### Computed values of effective electron mass, volume per atom and electronic permittivity: crystals that contain barium

Calculations with r2SCAN in the unnamed code gave the effective electron mass, volume per atom and electronic permittivity shown here for 7 crystals that contain barium.

```
crystal              structure  electron mass (mₑ)  volume per atom (Å³)  electronic relative permittivity
BaSnO3        cubic perovskite                 0.2                14.102                             4.348
BaMgC4                    Cmmm                 0.5                19.655                             3.356
Ba2SrCaO8                 Immm                 0.7                14.972                             3.271
Ba2Ag2O3                  C2/m                 0.7                22.742                             4.243
BaCaZr2O6                 Amm2                 0.8                14.501                             4.269
BaCaTi2O6                 Amm2                 0.8                12.255                             5.315
Ba2SrCaNb2O9             P-3m1                 0.9                15.291                             4.161
```

Of all entries, Ba2Ag2O3 has the largest volume per atom, 22.742 Å³, and BaCaTi2O6 the smallest volume per atom, 12.255 Å³. The table shows a tendency for the electronic permittivity to be lower in crystals whose volume per atom is larger. Against the trend, Ba2Ag2O3, although its volume per atom (22.742 Å³) is larger than that of Ba2SrCaO8 (14.972 Å³), has an electronic permittivity of 4.243, which is higher than the 3.271 of Ba2SrCaO8. Splitting the table into the 4 crystals that contain calcium and the rest gives a mean volume per atom of 14.255 Å³ for the first group and 18.833 Å³ for the second.